### Table of density of states near the Fermi level and Fermi velocity for crystals that contain gallium

Calculations with r2SCAN+SOC in the unnamed plane-wave code supplied the density of states near the Fermi level and Fermi velocity of the 7 crystals that contain gallium shown in the table. The calculations start from structures that had already been relaxed with PBEsol.

| crystal | structure | DOS within 0.2 eV of the Fermi level (states/eV per atom) | mean Fermi velocity (×10⁵ m/s) |
|---|---|---|---|
| Ga3Au | Fm-3m | 0.302 | 11.2 |
| Ga3Au | Amm2 | 0.322 | 11.1 |
| YGa2 | P6/mmm | 0.364 | 6.9 |
| Ga3Au | I4/mmm | 0.376 | 12.9 |
| SrZnGaPt | R3m | 0.409 | 6.5 |
| GaInTe2 | R-3m | 0.410 | 9.2 |
| GaGe | I-4m2 | 0.424 | 11.7 |

Of all entries, the highest Fermi velocity belongs to Ga3Au (I4/mmm) (12.9 ×10⁵ m/s) and the lowest Fermi velocity to SrZnGaPt (6.5 ×10⁵ m/s). The Fermi velocity does not follow the density of states near the Fermi level in any evident manner here. The 3 crystals that contain gold have a mean Fermi velocity of 11.7 ×10⁵ m/s. For the others, the mean is 8.6 ×10⁵ m/s. Although their density of states near the Fermi level is almost equal (0.409 states/eV per atom for SrZnGaPt, 0.410 states/eV per atom for GaInTe2), the two crystals differ markedly in Fermi velocity, with 6.5 ×10⁵ m/s and 9.2 ×10⁵ m/s.